Data set on crystals of space group Fm-3m: refractive index and density

This section reports the refractive index and density of 9 crystals of space group Fm-3m. The values were calculated with Quantum ESPRESSO 7.5, using PBEsol.

| crystal | long-wavelength refractive index | density (g/cm³) |
|---|---|---|
| KB3H3 | 1.719 | 1.5 |
| NaSbF6 | 1.323 | 2.9 |
| K2PtH6 | 1.702 | 3.6 |
| Cs2GeF6 | 1.452 | 4.2 |
| Cs2ZrI6 | 2.190 | 4.9 |
| Li2PtH6 | 2.107 | 5.0 |
| Cs2AgSbF6 | 1.791 | 5.2 |
| Ba2ZnMoO6 | 2.326 | 6.7 |
| Ba2LaTaO6 | 2.168 | 7.1 |

When the crystals are compared in pairs, the one with the higher density usually also has the higher refractive index. A counterexample is Cs2GeF6, whose density (4.2 g/cm³) is higher than that of KB3H3 (1.5 g/cm³) but whose refractive index (1.452) is lower than the value for KB3H3 (1.719). For Cs2AgSbF6 and Cs2ZrI6, the tendency is not followed either. Cs2AgSbF6 is found to have the higher density of the two (5.2 g/cm³ and 4.9 g/cm³, respectively), whereas the refractive index calculated for Cs2AgSbF6 (1.791) is lower than that calculated for Cs2ZrI6 (2.190). Of the crystals listed, Ba2LaTaO6 has the highest density, 7.1 g/cm³, and KB3H3 has the lowest density, 1.5 g/cm³. The mean density is 3.4 g/cm³ among the 3 crystals that contain hydrogen and 5.2 g/cm³ among those that do not.